Calculated distance to the site's neighbours, change in volume per atom and maximum gap near the Fermi level for point defects in crystals that contain sulfur

Calculated distance to the site's neighbours, change in volume per atom and maximum gap near the Fermi level of 7 point defects in crystals that contain sulfur. Method PBEsol, program VASP 6.6.1.

```
crystal    crystal structure                                              defect  mean distance to neighbours (Å)  change in volume (%)  max. gap near the Fermi level (eV)
ZnS                   P6_3mc                                             4.17% N                           1.9620                  -2.1                               1.884
Cd2SeS                 P-4m2                           N-doped, cell of 24 atoms                           2.1629                  -4.8                               0.466
Lu2MgS4               spinel                          Au-doped, cell of 28 atoms                           2.4609                  -0.4                               1.227
Zn2CdHgS4               P3m1  6.25% As, +2.4% biaxial strain in the (0001) plane                           2.4654                   0.6                               0.607
Ir2SbAsS2               P2_1                          Sn-doped, cell of 24 atoms                           2.5585                   0.1                               0.975
Mg2ZnCdS4                R3m                          Br-doped, cell of 32 atoms                           2.7157                   2.4                               1.640
NaS                    P-62m                                            5.56% Cl                           2.8078                   0.8                               0.990
```

Distance to the site's neighbours is largest for NaS with 5.56% Cl (2.8078 Å) and smallest for ZnS with 4.17% N (1.9620 Å). On the whole, the larger the change in volume per atom, the larger the distance to the site's neighbours. ZnS with 4.17% N and N-doped Cd2SeS go against this. ZnS with 4.17% N has the larger change in volume per atom (-2.1 % against -4.8 %) but a smaller distance to the site's neighbours (1.9620 Å against 2.1629 Å).